Calculated maximum atomic spin moment, band gap and density, crystals of space group Cmm2 that contain oxygen

Below: maximum atomic spin moment, band gap and density for 10 crystals of space group Cmm2 that contain oxygen, as calculated with r2SCAN in VASP.

\begin{tabular}{lrrr}
\hline
crystal & max. spin moment of an atom (μB) & band gap (eV) & density (g/cm³) \\
\hline
Hf2NbFeO8 & 4.14 & 1.540 & 7.4 \\
Ti2NbVO8 & 1.69 & 0.000 & 4.7 \\
Zr2NbVO8 & 1.80 & 0.000 & 5.3 \\
Hf2TiNbO8 & 0.59 & 0.000 & 7.3 \\
Nb2VWO8 & 2.00 & 0.000 & 6.7 \\
TaNb2VO8 & 2.31 & 0.000 & 6.5 \\
Hf2NbVO8 & 1.81 & 0.595 & 7.4 \\
TaFeO4 & 4.16 & 1.055 & 7.5 \\
Hf2TaVO8 & 1.83 & 0.719 & 8.4 \\
Ti2VWO8 & 1.90 & 0.000 & 5.9 \\
\hline
\end{tabular}

The density ranged from 4.7 g/cm³ for Ti2NbVO8 up to 8.4 g/cm³ for Hf2TaVO8. Crystals with a higher density mostly had a larger band gap as well. Against this tendency, the band gap of Hf2TaVO8 (0.719 eV) was smaller than that of Hf2NbFeO8 (1.540 eV), even though Hf2TaVO8 had the higher density (8.4 g/cm³ against 7.4 g/cm³). Averaged over the 4 crystals that contain hafnium, the density was 7.6 g/cm³, against 6.1 g/cm³ for the rest.